Computed values of degree of spin polarisation near the Fermi level, density and volume per atom for crystals of four elements

The following table gives the calculated degree of spin polarisation near the Fermi level, density and volume per atom of 13 crystals of four elements. The calculations were carried out with HSE06 in the unnamed plane-wave code.

```
crystal     structure  degree of spin polarisation (%)  density (g/cm³)  volume per atom (Å³)
HfNbV2N4       P4/mmm                             25.4             8.64                 10.31
Sr2LiRuO6        I4/m                            100.0             5.28                 11.92
CaYFe2O5       P4/mmm                            100.0             4.87                 12.15
KBaTi2O6        Fm-3m                            100.0             4.96                 12.33
SrYFe2O5       P4/mmm                            100.0             5.48                 12.39
BaYFe2O5       P4/mmm                            100.0             6.03                 12.79
V2Co4Si3Ge       Amm2                             78.3             6.37                 12.89
MnCoIrGe        F-43m                             43.1            11.87                 13.25
CoNiPd4Sn2       Pmmm                              3.8            10.66                 15.21
MnCoAuGe        F-43m                             31.9            10.29                 15.47
Gd4BiSbO4      P4/mmm                              1.0             8.24                 20.64
Gd4BiSbC4      P4/mmm                              2.3             8.09                 20.69
FeCu3Se2S2       Cmm2                             98.5             4.68                 20.79
```

- When the 4 crystals that contain iron are taken separately, their degrees of spin polarisation near the Fermi level average 99.6 %. The other crystals average 42.9 %.
- Crystals with a higher degree of spin polarisation near the Fermi level tend to have a lower density.
- An exception is provided by MnCoIrGe and Gd4BiSbO4. The degree of spin polarisation near the Fermi level is higher for MnCoIrGe, at 43.1 % compared with 1.0 %, yet the density of MnCoIrGe is higher, at 11.87 g/cm³ compared with 8.24 g/cm³.